Table of calculated effective hole mass and effective electron mass: crystals that contain oxygen

The values in this table come from LDA calculations in VASP and cover the effective hole mass and effective electron mass of 18 crystals that contain oxygen.

| crystal | hole mass (mₑ) | electron mass (mₑ) |
|---|---|---|
| MgWPb2O6 (Fm-3m) | 0.4 | 0.914 |
| ZrTi2Pb3O9 (Cm) | 0.5 | 0.775 |
| TiSnPb2O6 (Pmm2) | 0.5 | 0.690 |
| ZrSnPb2O6 (Pmm2) | 0.6 | 0.335 |
| Mg2Zn3CdO6 (Cm) | 0.7 | 0.206 |
| MgCdO2 (P4/nmm) | 0.7 | 0.238 |
| LaScO3 (R-3c) | 0.8 | 1.063 |
| LuScAl2O6 (P-3m1) | 1.1 | 0.430 |
| ZrAl2PbO6 (R32) | 1.1 | 1.273 |
| Ba2HfTiO6 (P4/mmm) | 1.2 | 0.588 |
| BaCaTi2O6 (Pm) | 1.2 | 0.627 |
| Ta2Zn4O9 (P-3c1) | 1.5 | 0.509 |
| GaInO3 (P6_3/mmc) | 1.6 | 0.205 |
| Li2NbVO6 (R-3) | 1.9 | 0.552 |
| MgZnSn2O6 (R3) | 1.9 | 0.250 |
| LaYTa2O8 (C2) | 2.0 | 1.297 |
| Ti3SnO8 (C2/m) | 2.2 | 0.716 |
| Si2CO6 (C2) | 2.8 | 0.544 |

The largest effective electron mass belongs to LaYTa2O8 (1.297 mₑ), the smallest to GaInO3 (0.205 mₑ). Across these crystals, knowing the effective electron mass tells little about the effective hole mass. Calculations of this kind do not show whether all of these crystals can be made, and some of them exist only on paper.